**Results for crystals that contain niobium: electron–phonon coupling constant, bulk modulus and Poisson's ratio**

The table lists electron–phonon coupling constant, bulk modulus and Poisson's ratio for 6 crystals that contain niobium, calculated with PBEsol in the unnamed plane-wave code.

| crystal | structure | electron–phonon coupling λ | bulk modulus (GPa) | Poisson's ratio |
|---|---|---|---|---|
| TaNbCN | Pmm2 | 0.438 | 321.85 | 0.2466 |
| NbCo2Rh | P4/mmm | 0.216 | 267.51 | 0.2641 |
| TiNbC2 | P-3m1 | 0.882 | 265.11 | 0.2486 |
| NbWSi3Ge | P4mm | 0.191 | 197.79 | 0.1818 |
| Nb3Sb | Pm-3n | 0.316 | 187.44 | 0.2945 |
| NbGe2 | P6_222 | 0.699 | 159.01 | 0.2030 |

Among these crystals, TiNbC2 has the largest electron–phonon coupling constant, 0.882, and NbWSi3Ge has the smallest, 0.191. The bulk modulus and the electron–phonon coupling constant vary largely independently of one another across the table.